Listed below are 6 crystals of space group P6_3/mmc together with their mean nearest-neighbour distance, density, formation energy and net spin moment per atom. These values were obtained from PBEsol calculations in VASP 6.6.1.

| crystal | mean nearest-neighbour distance (Å) | density (g/cm³) | formation energy (eV/atom) | net moment per atom (μB) |
|---|---|---|---|---|
| Hf4VN3 | 2.3120 | 12.7 | -1.3991 | 0.18 |
| EuPdSb | 2.8429 | 8.8 | -0.9737 | 2.17 |
| Fe3Ge | 2.4801 | 8.7 | -0.1366 | 1.56 |
| GdCrGe3 | 2.5587 | 8.1 | -0.4503 | 1.65 |
| ScMnO3 | 1.9503 | 4.5 | -2.6577 | 0.75 |
| RbVBr3 | 2.8082 | 4.2 | -1.3226 | 0.60 |

Within this set of crystals, the density shows no evident dependence on the formation energy. At 12.7 g/cm³, the density of Hf4VN3 is the highest in this set. That of RbVBr3, at 4.2 g/cm³, is the lowest.